# Outward shift of the neighbours and maximum shift of a host atom for a set of cadmium vacancies

The outward shift of the neighbours and maximum shift of a host atom of 7 cadmium vacancies are listed below. They were computed with VASP 6.6.1, using r2SCAN.

```
crystal      crystal structure                                                defect  mean outward shift of neighbours (Å)  max. shift of a host atom (Å)
CdSnAs2                  P-4m2                          Cd vacancy, cell of 31 atoms                                -0.344                          0.378
Cd2TeSe                    R3m  Cd vacancy (next to 1 Se and 3 Te), cell of 27 atoms                                -0.303                          0.349
Cd2Hg2Te3Se                R3m           Cd vacancy (next to 4 Te), cell of 31 atoms                                -0.244                          0.303
NaCdSb                    Pnma                          Cd vacancy, cell of 23 atoms                                -0.020                          0.274
CdHg3Te4                 P-43m                          Cd vacancy, cell of 31 atoms                                -0.262                          0.262
Cd2SnO4                 spinel                          Cd vacancy, cell of 27 atoms                                 0.141                          0.187
ZnCdO2                    P3m1                          Cd vacancy, cell of 35 atoms                                 0.014                          0.135
```

The maximum shift of a host atom of the Cd vacancy in CdSnAs2 is 0.378 Å, the largest in the table. The maximum shift of a host atom of the Cd vacancy in ZnCdO2 is 0.135 Å, the smallest. In most cases, a larger maximum shift of a host atom goes with a smaller outward shift of the neighbours. Compare the Cd vacancy in Cd2Hg2Te3Se with the Cd vacancy in CdHg3Te4. The maximum shift of a host atom is larger for the Cd vacancy in Cd2Hg2Te3Se (0.303 Å) than for the Cd vacancy in CdHg3Te4 (0.262 Å). Still, the outward shift of the neighbours of the Cd vacancy in Cd2Hg2Te3Se is larger, at -0.244 Å against -0.262 Å.